Band gap and mean nearest-neighbour distance of crystals of four elements

The table lists the band gap and mean nearest-neighbour distance of 21 crystals of four elements, calculated with SCAN in VASP.

| crystal | band gap (eV) | mean nearest-neighbour distance (Å) |
|---|---|---|
| GaB2PN2 (P3m1) | 1.0 | 1.6491 |
| Hg7Te5SeS (Cm) | 0.0 | 2.7060 |
| NaCuHgTe2 (P-4m2) | 0.0 | 2.8213 |
| Mg2TaSb3O12 (Cmm2) | 2.6 | 1.9842 |
| HfCrCuSe4 (P2/m) | 0.3 | 2.5591 |
| Hf3Nb3CrN7 (Cm) | 0.0 | 2.1290 |
| Mn2NiPtSb2 (P-62m) | 0.0 | 2.6248 |
| In3AsPN (P3m1) | 0.0 | 2.3697 |
| Mg4SiPbO8 (F-43m) | 2.3 | 1.8858 |
| Hf3Al2W3C4 (P3m1) | 0.0 | 2.2700 |
| GaIn5As3P3 (Cm) | 0.4 | 2.5211 |
| Sr2TiRuO6 (I4/m) | 0.0 | 2.0972 |
| ZrHfCrN3 (I4mm) | 0.0 | 2.1197 |
| BaSrHf2O6 (Fm-3m) | 4.2 | 2.2324 |
| GaInSb2N4 (Pm) | 0.0 | 2.0016 |
| Fe2Ni6Pd3Pt (Pmm2) | 0.0 | 2.5252 |
| Sr2ZrPbO6 (Fm-3m) | 2.9 | 2.2462 |
| Sr2TiNbO6 (P4/mmm) | 0.0 | 2.1317 |
| ZnHgTeSe (Pmm2) | 0.0 | 2.5762 |
| Cs2AgBiBr6 (Fm-3m) | 1.4 | 3.0377 |
| Sc2AlInN4 (Cmmm) | 1.3 | 2.1714 |

Of all entries, the mean nearest-neighbour distance of Cs2AgBiBr6 was largest (3.0377 Å), and that of GaB2PN2 was smallest (1.6491 Å). In these results, band gap and mean nearest-neighbour distance did not appear to be related in any clear way.